For 7 films with (11-20) faces, I give the ionisation energy and band gap below. These are calculated values, obtained with vdW-DF as implemented in SIESTA 5.4.2. Before these calculations, all structures were relaxed with PBE.

```
crystal            crystal structure    film  ionisation energy (eV)  band gap (eV)
Al2PN(11-20)                     R3m   8.7 Å                   5.068          0.939
SiC(11-20)                     P-6m2   9.3 Å                   5.103          0.853
Ga2SbP(11-20)                    R3m   4.1 Å                   5.117          1.529
AlBN2(11-20)                    P3m1   8.6 Å                   5.226          2.733
Ga2In3As4P(11-20)                R3m   4.2 Å                   5.243          1.679
LiTaO3(11-20)                    R3c   7.8 Å                   7.069          3.015
PbSbAsO6(11-20)                 P312  10.4 Å                   7.252          2.452
```

- I see a tendency for a higher ionisation energy to go with a larger band gap. It is not without exceptions.
- I note an exception in SiC(11-20) and Al2PN(11-20). The ionisation energy is 5.103 eV for SiC(11-20) and 5.068 eV for Al2PN(11-20), and the band gap is 0.853 eV and 0.939 eV, so the band gap of SiC(11-20) is smaller.
- AlBN2(11-20) and Ga2In3As4P(11-20) share almost the same ionisation energy, at 5.226 eV and 5.243 eV, but their band gap differs, 2.733 eV for AlBN2(11-20) and 1.679 eV for Ga2In3As4P(11-20).